### Table of band gap, energy above the bulk and electron affinity for single layers

The values below are band gap, energy above the bulk and electron affinity of 11 single layers, computed with rev-vdW-DF2 as implemented in VASP 6.6.1.

| crystal | band gap (eV) | energy above the bulk (J/m²) | electron affinity (eV) |
|---|---|---|---|
| WO2 | 1.4 | 0.31 | 5.258 |
| ZrSn2Se6 | 0.2 | 0.30 | 5.807 |
| SnTe | 0.6 | 0.30 | 4.129 |
| SnS2 | 1.5 | 0.29 | 5.438 |
| AuBr | 1.8 | 0.25 | 3.722 |
| CrFeBr6 | 0.2 | 0.23 | 6.366 |
| MnNi2Cl6 | 0.5 | 0.23 | 5.771 |
| MoSiH4N2 | 1.8 | 0.23 | 4.705 |
| BaSnF4 | 4.0 | 0.23 | 1.780 |
| TiNiCl6 | 1.2 | 0.22 | 5.808 |
| B2AsN | 1.2 | 0.09 | 4.173 |

Across the table, knowing the electron affinity of a crystal says little about its energy above the bulk.